### The work function, density of states near the Fermi level and maximum atomic spin moment of films that contain cobalt

The table collects calculated work function, density of states near the Fermi level and maximum atomic spin moment for 6 films that contain cobalt. The method was RPBE, and the program GPAW. Before these calculations, the structures were relaxed with PBEsol.

```
crystal          crystal structure                    film  work function (eV)  DOS within 0.2 eV of the Fermi level (states/eV per atom)  max. spin moment of an atom (μB)
CoCu(10-10)              NiAs type                   8.5 Å                 4.0                                                        0.9                              1.68
CoW(11-20)                 WC type                   5.4 Å                 4.1                                                        1.1                              0.84
AlCo3Ag2(11-20)                  –  8 Å, Al at the surface                 4.2                                                        0.7                              1.78
ZnCo2Sn(110)                P4/mmm                   4.3 Å                 4.3                                                        1.3                              1.36
AlFeCo2(110)                     –  8 Å, Fe at the surface                 4.8                                                        0.8                              2.80
CoIr2(0001)              CdI2 type                  12.7 Å                 5.2                                                        1.3                              1.63
```

On the whole, the density of states near the Fermi level is lower where the maximum atomic spin moment is larger, though the tendency is not without exceptions. Compare CoIr2(0001) with CoW(11-20). The maximum atomic spin moment of CoIr2(0001) is 1.63 μB, that of CoW(11-20) 0.84 μB, and yet the density of states near the Fermi level of CoIr2(0001) (1.3 states/eV per atom) is higher than that of CoW(11-20) (1.1 states/eV per atom).